The mean nearest-neighbour distance, minimum optical phonon frequency and Poisson's ratio shown below were not measured but calculated, with MACE-MPA-0 in MACE, for 9 crystals that contain titanium.

| crystal | structure | mean nearest-neighbour distance (Å) | min. optical phonon at Γ (cm⁻¹) | Poisson's ratio |
|---|---|---|---|---|
| Ti2NbN3 | C2/m | 2.117 | 111.8 | 0.2809 |
| SrTiRu2Si2 | P4mm | 2.578 | 86.7 | 0.3235 |
| Ti2CrN3 | P-3m1 | 2.078 | 152.1 | 0.2706 |
| Ti3SbO2 | P-3m1 | 2.246 | 76.6 | 0.4414 |
| TiCdH2O4 | Pm | 1.450 | 95.8 | 0.2807 |
| ZrTiSn2O6 | R3m | 2.015 | 42.3 | 0.4035 |
| Mg4TiSiO8 | F-43m | 1.853 | 174.3 | 0.2634 |
| TiSnO3 | Imma | 2.099 | −171.1 | 0.3093 |
| TiWSi2 | P-6m2 | 2.606 | 92.2 | 0.3720 |

The Poisson's ratio and the minimum optical phonon frequency generally move in opposite directions here: where the Poisson's ratio is higher, the minimum optical phonon frequency is usually lower. The comparison of Ti3SbO2 with TiSnO3 goes against the trend. Although Ti3SbO2 has the higher Poisson's ratio of the two, 0.4414 rather than 0.3093, its minimum optical phonon frequency is higher: 76.6 cm⁻¹ against −171.1 cm⁻¹. Reading down the column, we find that the Poisson's ratio is highest for Ti3SbO2, at 0.4414, and lowest for Mg4TiSiO8, at 0.2634. In this table a negative phonon frequency should be read as an imaginary one. When a structure has an imaginary frequency, it is not stable in this form.